The 12 crystals that contain iron in the table are listed with their degree of spin polarisation near the Fermi level, density of states near the Fermi level and net spin moment per atom. These were obtained from calculations with r2SCAN+rVV10 in VASP. The crystal structures had been relaxed with PBE beforehand.

| crystal | degree of spin polarisation (%) | DOS within 0.2 eV of the Fermi level (states/eV per atom) | net moment per atom (μB) |
|---|---|---|---|
| MnFe (CsCl type) | 87.85 | 0.84 | 1.53 |
| Fe3Ni2 (C2/m) | 63.55 | 0.75 | 1.95 |
| FeBC (P6_3mc) | 48.23 | 0.17 | 0.98 |
| Fe2NiPtB2 (Fmm2) | 47.76 | 0.49 | 0.88 |
| YFe2B2 (I4/mmm) | 43.37 | 0.49 | 0.38 |
| Fe3NiB4 (Cm) | 40.22 | 0.51 | 0.61 |
| FeGe (P2_13) | 38.29 | 0.72 | 0.93 |
| LaFeO3 (cubic perovskite) | 37.73 | 0.31 | 0.81 |
| Fe3Co (Fm-3m) | 36.23 | 0.40 | 2.44 |
| FeCoB2 (Amm2) | 31.19 | 0.55 | 0.28 |
| Fe3N (P6_322) | 26.37 | 0.60 | 1.80 |
| FeCoMo4B4 (P4/m) | 7.66 | 0.50 | 0.35 |

No clear connection between the net spin moment per atom and the density of states near the Fermi level can be seen here. In the table, MnFe has the highest density of states near the Fermi level, at 0.84 states/eV per atom, and FeBC has the lowest density of states near the Fermi level, at 0.17 states/eV per atom.